Table of band gaps for crystals of three elements

GPAW was used with SCAN to calculate band gaps. The calculations cover 16 crystals of three elements. The table below gives the results. The structures used here come from a prior relaxation with PBEsol. The mean atomic mass is fixed by the composition. The calculations play no part in it.

```
crystal   structure  mean atomic mass (u)  band gap (eV)
GeSnO4         Cmmm                    43            1.5
In3SbAs2       P3m1                   103            0.0
MnCoNi6      P4/mmm                    58            0.0
AlGaS3          R32                    39            1.7
PtIrSi2      P2_1/m                   111            0.0
GaIn5P6        P3m1                    69            0.8
ScGaO3          R3c                    33            4.5
CsAuO          Cmcm                   115            1.8
Li2CuCl3      P-3m1                    31            3.0
Ga2SbAs        P3m1                    84            0.0
RuMoN2       P4/mmm                    56            0.0
Li2CdCl4     spinel                    38            4.3
AlGa2P3        Imm2                    43            1.9
MgZnO2       Pmc2_1                    30            2.6
HfSn2O6      I4/mmm                    57            1.2
LuInPd2     Heusler                   126            0.0
```

The data show an inverse tendency. A higher mean atomic mass generally comes with a smaller band gap. Compare CsAuO with RuMoN2. The mean atomic mass is 115 u for CsAuO and 56 u for RuMoN2, so it is higher for CsAuO. The band gap is 1.8 eV for CsAuO and 0.0 eV for RuMoN2, which is larger for CsAuO.